All values in the table below are results of calculations with PBEsol in the unnamed plane-wave code. They give the minimum optical phonon frequency, volume per atom, isotopically pure lattice thermal conductivity at 300 K and maximum zone-centre phonon frequency without LO shift of 6 crystals of space group P3m1.

\begin{tabular}{lrrrr}
\hline
crystal & min. optical phonon at Γ (cm⁻¹) & volume per atom (Å³) & lattice thermal conductivity at 300 K, single isotopes (W/(m K)) & max. phonon at Γ, no LO shift (cm⁻¹) \\
\hline
Ga6SbAs4P & 33.60 & 23.15 & 19.3 & 343.7 \\
AlGa5As2P4 & 41.28 & 21.23 & 24.0 & 454.5 \\
Cd3HgSe4 & 22.35 & 28.32 & 2.3 & 190.3 \\
AlGaSbAs & 37.61 & 25.72 & 16.0 & 356.3 \\
Al6Sb2AsP3 & 37.58 & 23.54 & 22.0 & 442.0 \\
GaB2Sb3 & 48.57 & 21.01 & 30.1 & 571.8 \\
\hline
\end{tabular}

Crystals with a higher isotopically pure lattice thermal conductivity at 300 K tend to have a smaller volume per atom. Of Al6Sb2AsP3 and Ga6SbAs4P, it is Al6Sb2AsP3 that has the higher isotopically pure lattice thermal conductivity at 300 K (22.0 W/(m K), against 19.3 W/(m K) for Ga6SbAs4P). Its volume per atom, however, is larger: 23.54 Å³ against 23.15 Å³. The mean volume per atom is 22.64 Å³ over the 3 crystals that contain phosphorus and 25.02 Å³ over the remaining ones. The largest volume per atom in the table belongs to Cd3HgSe4, with 28.32 Å³, and the smallest to GaB2Sb3, with 21.01 Å³.